Calculations with LAK in VASP 6.6.1 provided the minimum direct gap and lattice parameter a of 10 crystals of space group Pa-3, which are presented in the following table.

<table>
<tr><th>crystal</th><th>minimum direct gap (eV)</th><th>a (Å)</th></tr>
<tr><td>MgO2</td><td>4.886</td><td>4.8406</td></tr>
<tr><td>MgS2</td><td>3.330</td><td>6.1262</td></tr>
<tr><td>MgSe2</td><td>2.557</td><td>6.5251</td></tr>
<tr><td>SnO2</td><td>1.825</td><td>5.1412</td></tr>
<tr><td>PtN2</td><td>1.735</td><td>4.8782</td></tr>
<tr><td>AlAs</td><td>1.021</td><td>7.0473</td></tr>
<tr><td>PtAs2</td><td>0.983</td><td>6.0834</td></tr>
<tr><td>OsS2</td><td>0.798</td><td>5.6929</td></tr>
<tr><td>OsSe2</td><td>0.578</td><td>6.0433</td></tr>
<tr><td>OsTe2</td><td>0.398</td><td>6.5204</td></tr>
</table>

The lattice parameter a ranges from 4.8406 Å for MgO2 to 7.0473 Å for AlAs. For the crystals listed, minimum direct gap and lattice parameter a appear to be unrelated, at least in any clear way. Moving down the group for the element that varies gives OsS2 5.6929 Å, OsSe2 6.0433 Å, OsTe2 6.5204 Å, with an increase in lattice parameter a at every step.